# Summary of minimum direct gaps in crystals that contain phosphorus

Using the unnamed code with r2SCANh, we computed minimum direct gaps for 6 crystals that contain phosphorus. The values follow. Prior to these runs, each structure was relaxed with PBEsol. Unlike the other columns, the mean atomic mass follows from the formula alone.

| crystal | mean atomic mass (u) | minimum direct gap (eV) |
|---|---|---|
| Al3As2P (P3m1) | 43.63 | 3.254 |
| Ga3As2P (P3m1) | 65.00 | 1.858 |
| AlGa3In2P6 (P3m1) | 54.30 | 1.857 |
| ZnSnAsP (I2_12_12_1) | 72.50 | 1.258 |
| In3As2P (P3m1) | 87.55 | 0.837 |
| In5Sb2P3 (I-4m2) | 91.05 | 0.696 |

Al3As2P shows the largest minimum direct gap here (3.254 eV), while In5Sb2P3 shows the smallest (0.696 eV). Broadly, a crystal with a higher mean atomic mass has a smaller minimum direct gap. This does not hold for Ga3As2P and AlGa3In2P6. Although Ga3As2P has the higher mean atomic mass (65.00 u against 54.30 u), its minimum direct gap of 1.858 eV is larger than the 1.857 eV of AlGa3In2P6. The minimum direct gap drops steadily down the group (Al3As2P 3.254 eV, Ga3As2P 1.858 eV, In3As2P 0.837 eV). The 3 crystals that contain indium have a mean minimum direct gap of 1.130 eV, the others one of 2.123 eV.